## Table of ionisation energy, mean nearest-neighbour distance and band gap for films that contain sulfur

Recorded below are the ionisation energy, mean nearest-neighbour distance and band gap of 15 films that contain sulfur. Every value was calculated with PBEsol using GPAW.

```
crystal          crystal structure    film  ionisation energy (eV)  mean nearest-neighbour distance (Å)  band gap (eV)
CaS(001)                 rock salt  11.3 Å                    4.87                               2.7921           2.33
TiCu4S4(001)                 I-42m   5.2 Å                    4.97                               2.1916           0.68
CsLiS(11-20)              P6_3/mmc   4.3 Å                    3.40                               2.5923           2.02
ZnSiCS(11-20)                  R3m   9.9 Å                    5.02                               1.9762           1.02
CdS(110)               zinc blende   8.2 Å                    5.99                               2.4642           1.65
LiAlS2(11-20)                  R3m   5.6 Å                    6.17                               2.2293           1.99
Ge3TeSeS(010)                   Cm   7.9 Å                    4.86                               2.5472           0.72
Li2S(111)             antifluorite  16.4 Å                    4.58                               2.4490           3.41
ZnCd3Se2S2(010)                 Cm   4.1 Å                    6.05                               2.3811           2.37
CaSO4(001)                    Cmcm   7.0 Å                    7.20                               1.6212           5.53
Zn5SeS4(100)                  Imm2   7.7 Å                    5.98                               2.2807           2.35
BaCSNCl(010)                P2_1/m   4.6 Å                    6.49                               1.9407           4.14
Ag2S(100)                     Cmcm   4.7 Å                    5.59                               2.3576           2.04
Ga2S3(010)                      Cc   9.6 Å                    6.22                               2.2482           1.91
Hg2TeS(11-20)                 P3m1   6.6 Å                    5.44                               2.5686           1.17
```

The ionisation energy and the mean nearest-neighbour distance broadly run against each other: crystals whose ionisation energy is higher mostly have a smaller mean nearest-neighbour distance. CdS(110) and TiCu4S4(001) do not fit the pattern. With 5.99 eV, CdS(110) has a higher ionisation energy than TiCu4S4(001) with 4.97 eV, yet the mean nearest-neighbour distance of CdS(110) (2.4642 Å) is larger than that of TiCu4S4(001) (2.1916 Å). Of the crystals in the table, CaS(001) has the largest mean nearest-neighbour distance, at 2.7921 Å, and CaSO4(001) the smallest, at 1.6212 Å.